### Point defects in crystals that contain ruthenium: maximum shift of a host atom and density of states near the Fermi level

Below are PBEsol values of maximum shift of a host atom and density of states near the Fermi level for 13 point defects in crystals that contain ruthenium, obtained with VASP 6.6.1.

| crystal | crystal structure | defect | max. shift of a host atom (Å) | DOS within 0.4 eV of the Fermi level (states/eV per atom) |
|---|---|---|---|---|
| LaRu2Si2 | I4/mmm | La vacancy, cell of 24 atoms | 0.02 | 0.5 |
| TiNbRu2 | P4/mmm | Ti vacancy, cell of 31 atoms | 0.08 | 0.6 |
| RuRe | R-3m | Re-on-Ru antisite, cell of 32 atoms | 0.01 | 0.9 |
| IrRuO4 | P-42_1m | Ru-on-Ir antisite, cell of 24 atoms | 0.02 | 0.5 |
| Ru | hcp | Ru interstitial, cell of 37 atoms | 0.37 | 0.8 |
| TiAlRu2 | P4/mmm | Ru vacancy, cell of 31 atoms | 0.04 | 0.6 |
| YRu3B2 | P6/mmm | Ru vacancy, cell of 35 atoms | 0.10 | 0.6 |
| RhRu | R-3m | Ru vacancy, cell of 31 atoms | 0.02 | 1.1 |
| TiNbRu2O8 | Cmm2 | Ru vacancy (site 1 of 2), cell of 23 atoms | 0.28 | 0.4 |
| Al4Ir2Ru2Mo | P3m1 | Ru-on-Ir antisite (next to 7 Al and 1 Ru), cell of 36 atoms | 0.11 | 0.7 |
| NbRuO4 | Cmmm | Ru vacancy, cell of 23 atoms | 0.29 | 0.6 |
| PtRu | WC type | Pt vacancy, cell of 35 atoms | 0.09 | 1.4 |
| PtRu3 | Cu3Au type | Pt-on-Ru antisite, cell of 32 atoms | 0.03 | 1.0 |

Density of states near the Fermi level and maximum shift of a host atom show no clear relation in this table. Among these crystals, the Ru interstitial in Ru shows the largest maximum shift of a host atom and the Re-on-Ru antisite in RuRe the smallest, with 0.37 Å and 0.01 Å.